The calculations used r2SCAN as implemented in the unnamed plane-wave code. They were carried out for 16 crystals that contain gold. The table gives the resulting formation energy and density. Mean atomic masses come from the formulas alone. No calculation was needed for them.

```
crystal,formation energy (eV/atom),density (g/cm³),mean atomic mass (u)
AuBO2 (P3m1),-0.929,10.085,60
Al4CuAu (Cmme),-0.145,6.393,61
TiAu2MoO6 (P4/mmm),-1.439,8.922,63
LiAuCl2 (R-3m),-0.940,5.889,69
V2Au4O7 (P-3m1),-0.899,9.409,77
ScAuSi (P-6m2),-0.819,8.456,90
Ni2AuSn (P4_2/mmc),0.001,12.399,108
TiAu (P4/nmm),-0.481,12.080,122
In8AuSb (C222),-0.089,7.792,124
MnAuSb (I-4m2),-0.206,9.401,125
SrGa2Au3 (P6/mmm),-0.492,10.969,136
K3Au3Bi2 (P-6m2),-0.084,7.786,141
AuSnSb (P2_13),-0.100,9.716,146
ZrHf3In6Au6 (I-42m),-0.328,13.063,156
InAu2Sn (P3m1),-0.040,10.897,157
Au5Sn (F-43m),0.116,15.470,184
```

The mean atomic mass and the formation energy tend to rise together. This holds for most, though not necessarily all, entries. Compare ZrHf3In6Au6 with Ni2AuSn. ZrHf3In6Au6 has the higher mean atomic mass of the two, 156 u against 108 u. Its formation energy is still lower, -0.328 eV/atom against 0.001 eV/atom. This pair is an exception.